## Calculated band gaps for crystals that contain scandium

We calculate the band gaps of 14 crystals that contain scandium with LDA, running Quantum ESPRESSO 7.5, and collect the results in this table. The calculations start from structures already relaxed with rev-vdW-DF2. The mean atomic mass does not come from the calculations. It follows directly from the formula.

| crystal | structure | band gap (eV) | mean atomic mass (u) |
|---|---|---|---|
| ScAuH2F2 | R3m | 0.000 | 46.99 |
| ScInAsI | P-6m2 | 0.000 | 90.40 |
| ScGeSbTe4 | R3m | 0.000 | 107.11 |
| Sc2GeTe2S2 | R3m | 0.000 | 68.84 |
| ScInGe2Sb2Te8 | R3m | 0.000 | 112.10 |
| ScB2N3 | R-3c | 0.481 | 18.10 |
| Sc2Ge2Te5 | P-3m1 | 0.591 | 97.02 |
| Sc2Ge2Se5 | P-3m1 | 0.717 | 70.00 |
| Sc2Ge2Se3S2 | P-3m1 | 0.735 | 59.58 |
| Sc2Ge2SeS4 | P3m1 | 0.800 | 49.15 |
| Sc2Ge2Se2S3 | P3m1 | 0.815 | 54.37 |
| Sc2Ge2S5 | P-3m1 | 0.867 | 43.94 |
| ScGa2BN4 | P3m1 | 1.859 | 31.41 |
| NaScH2F2 | R3m | 3.026 | 17.99 |

A larger band gap generally goes with a lower mean atomic mass in this table. Compare Sc2Ge2Se5 with ScAuH2F2: Sc2Ge2Se5 has a larger band gap (0.717 eV against 0.000 eV), and still its mean atomic mass is higher (70.00 u against 46.99 u). Sc2Ge2Se2S3 also breaks the tendency: its band gap of 0.815 eV is larger than the 0.481 eV of ScB2N3, yet its mean atomic mass of 54.37 u is higher than the 18.10 u of ScB2N3.